Using VASP 6.6.1, the minimum optical phonon frequency, volume per atom and formation energy of 8 crystals of space group P2 were calculated with PBEsol. The results are set out in the table below.

```
crystal    min. optical phonon at Γ (cm⁻¹)  volume per atom (Å³)  formation energy (eV/atom)
HfSiGeO6                            −79.26                18.009                       −2.62
Ge3SnO8                             160.37                 9.899                       −1.73
GeSn3O8                             142.72                11.256                       −1.74
WMoSi4                              127.09                13.282                       −0.48
ZnHgTeSe                             21.46                25.122                       −0.24
HfTi2SnO8                           106.01                12.622                       −2.90
TaNbGa2O8                           125.96                10.620                       −2.49
ZnCdW2O8                             72.43                11.786                       −1.94
```

There is a tendency for volume per atom and minimum optical phonon frequency to run in opposite directions: a larger volume per atom generally comes with a lower minimum optical phonon frequency. An exception is WMoSi4: its volume per atom is larger than that of ZnCdW2O8 (13.282 Å³ against 11.786 Å³), yet its minimum optical phonon frequency is higher (127.09 cm⁻¹ against 72.43 cm⁻¹). The highest minimum optical phonon frequency in the table belongs to Ge3SnO8, at 160.37 cm⁻¹, and the lowest to HfSiGeO6, at −79.26 cm⁻¹.

Where the table gives a negative phonon frequency, the frequency is in fact imaginary. This means the structure cannot be stable as it stands.